Calculations with PBEsol in SIESTA were carried out for 10 crystals that contain vanadium. The table gives the resulting mean nearest-neighbour distances. The mean atomic mass listed in the table is not a result of the calculations but follows directly from the chemical formula.

| crystal | structure | mean nearest-neighbour distance (Å) | mean atomic mass (u) |
|---|---|---|---|
| YNbV5Sn6 | Cmm2 | 2.796 | 88.37 |
| V2W3 | C2/m | 2.611 | 130.68 |
| VRe | CsCl type | 2.610 | 118.58 |
| NaVS2 | R-3m | 2.532 | 34.51 |
| VSn3Se2S6 | C2 | 2.493 | 63.11 |
| VS2 | rutile | 2.283 | 38.35 |
| Ta2Nb2VMoN6 | P-6 | 2.052 | 64.89 |
| TaVBe2C2 | P-6m2 | 1.965 | 45.66 |
| Li2VAgO4 | P-6m2 | 1.917 | 29.59 |
| V3B2C | Amm2 | 1.883 | 31.08 |

The largest mean nearest-neighbour distance in the table belongs to YNbV5Sn6 (2.796 Å), the smallest to V3B2C (1.883 Å). Crystals with a higher mean atomic mass tend to have a larger mean nearest-neighbour distance as well, although the relation is not strict. The tendency does not hold for Ta2Nb2VMoN6 and NaVS2: with 64.89 u the mean atomic mass of Ta2Nb2VMoN6 is higher than the 34.51 u of NaVS2, while the mean nearest-neighbour distance of Ta2Nb2VMoN6, 2.052 Å, is smaller than that of NaVS2, 2.532 Å.